For 10 crystals of space group R-3m, the mean nearest-neighbour distance and density given here were calculated with vdW-DF3-opt1, using Quantum ESPRESSO. The mean atomic mass is included for reference. It is derived from the composition, not calculated.

| crystal | mean nearest-neighbour distance (Å) | density (g/cm³) | mean atomic mass (u) |
|---|---|---|---|
| Bi | 3.09 | 9.9 | 209.0 |
| PdRuO2 | 2.02 | 8.8 | 59.9 |
| SrTl2O2 | 2.54 | 8.6 | 105.7 |
| PdRhO2 | 2.00 | 8.4 | 60.3 |
| CoPdO2 | 1.91 | 8.1 | 49.3 |
| As | 2.53 | 5.8 | 74.9 |
| Sc2GeTe | 2.77 | 5.3 | 72.5 |
| BaZnO2 | 1.98 | 4.5 | 58.7 |
| SrZnO2 | 1.93 | 4.2 | 46.2 |
| P | 2.32 | 3.2 | 31.0 |

Among the crystals listed, Bi has the highest density, at 9.9 g/cm³, and P the lowest, at 3.2 g/cm³. Crystals with a higher density tend, on the whole, to have a higher mean atomic mass as well. PdRuO2 and As illustrate that the relation is not strict: PdRuO2 has the higher density of the two (8.8 g/cm³ against 5.8 g/cm³), yet the lower mean atomic mass (59.9 u against 74.9 u). A larger volume per atom, 21.4 Å³ against 11.3 Å³, makes As less dense than PdRuO2, although the atoms of As are heavier on average.